Films that contain gallium: calculated minimum direct gap and ionisation energy

This table collects the calculated minimum direct gap and ionisation energy of 10 films that contain gallium. GPAW 26.7.0 serves for all calculations, which use PBEsol+D3(BJ). We relax all crystal structures with PBE before these calculations.

| crystal | crystal structure | film | minimum direct gap (eV) | ionisation energy (eV) |
|---|---|---|---|---|
| Ga2O3(0001) | R-3c | 9.1 Å | 2.585 | 7.0 |
| GaP(110) | zinc blende | 9.7 Å | 1.637 | 5.3 |
| GaN(110) | zinc blende | 9.6 Å | 1.563 | 5.9 |
| GaAlN2(11-20) | P3m1 | 4.8 Å | 1.546 | 5.5 |
| GaAgSe2(110) | I-42d | 8.6 Å | 1.314 | 5.7 |
| AlGa2As3(010) | Imm2 | 12.2 Å | 1.190 | 5.1 |
| GaInP2(11-20) | R3m | 6.1 Å | 0.747 | 5.4 |
| Ga2InSb2As(11-20) | P3m1 | 8.8 Å | 0.740 | 4.8 |
| GaInN2(010) | Pmc2_1 | 17.7 Å | 0.418 | 5.2 |
| Ga3BiAs2(100) | I-4m2 | 8.5 Å | 0.284 | 4.2 |

The highest ionisation energy belongs to Ga2O3(0001) (7.0 eV) and the lowest ionisation energy to Ga3BiAs2(100) (4.2 eV). The ionisation energy and the minimum direct gap follow a common trend: where the ionisation energy is higher, the minimum direct gap is usually larger too. Compared with GaP(110), GaAgSe2(110) has a higher ionisation energy (5.7 eV against 5.3 eV), yet a smaller minimum direct gap (1.314 eV against 1.637 eV), contrary to the trend. For the 3 entries that contain arsenic, the average ionisation energy comes to 4.7 eV, while the remaining entries average 5.7 eV.